Computed density and volume per atom, crystals with the bcc structure

This table holds the density and volume per atom of 10 crystals with the bcc structure, calculated with PBE+SOC in the unnamed code.

| crystal | density (g/cm³) | volume per atom (Å³) |
|---|---|---|
| Ba | 3.62 | 62.99 |
| As | 6.51 | 19.10 |
| Sn | 7.14 | 27.61 |
| Te | 7.33 | 28.89 |
| Sb | 7.42 | 27.26 |
| Nb | 8.51 | 18.13 |
| Ni | 8.87 | 10.99 |
| Rh | 11.79 | 14.49 |
| Hf | 13.34 | 22.22 |
| Ir | 21.13 | 15.11 |

On the whole, the density is lower where the volume per atom is larger. One pair that does not fit is Te (volume per atom 28.89 Å³, density 7.33 g/cm³) and As (volume per atom 19.10 Å³, density 6.51 g/cm³). The volume per atom of Te is larger, and still its density is higher. Why Te is denser than As despite its larger volume per atom: its atoms are heavier on average (128 u against 75 u). As density is mean atomic mass over volume per atom, this is the whole explanation. The density ranges from 3.62 g/cm³ for Ba to 21.13 g/cm³ for Ir.